Consider 13 crystals of space group I-4. For each of them, effective electron mass, effective hole mass and minimum direct gap were calculated with PBE, using CP2K 2026.2, and the results are collected in the table. Structural relaxation was not part of these runs: it had been done before with PBEsol.

| crystal | electron mass (mₑ) | hole mass (mₑ) | minimum direct gap (eV) |
|---|---|---|---|
| AlPO4 | 0.55 | 4.72 | 5.75 |
| LiZnPO4 | 0.53 | 2.77 | 5.22 |
| BaSrWMoO8 | 2.28 | 2.78 | 4.12 |
| ScHf2TaO8 | 1.74 | 1.66 | 4.04 |
| ZrHfGeSnO8 | 0.57 | 2.84 | 3.66 |
| LaYScAlO6 | 0.73 | 1.11 | 3.50 |
| BPS4 | 1.90 | 0.56 | 2.39 |
| AlGa4N5 | 0.20 | 0.43 | 2.20 |
| LaScAlInO6 | 0.49 | 1.20 | 1.98 |
| BPSe4 | 0.84 | 0.39 | 1.52 |
| NaAuRe2O8 | 0.74 | 4.24 | 1.29 |
| SnC5N8 | 1.20 | 1.70 | 1.28 |
| AlGa4Sb5 | 0.02 | 0.06 | 0.38 |

Of all entries, BaSrWMoO8 shows the largest effective electron mass (2.28 mₑ), while AlGa4Sb5 shows the smallest (0.02 mₑ). Within this table, effective hole mass and effective electron mass show no clear relation. Splitting the table helps. For the 5 crystals that contain aluminium, the mean effective electron mass is 0.40 mₑ, and for the remaining ones it is 1.22 mₑ.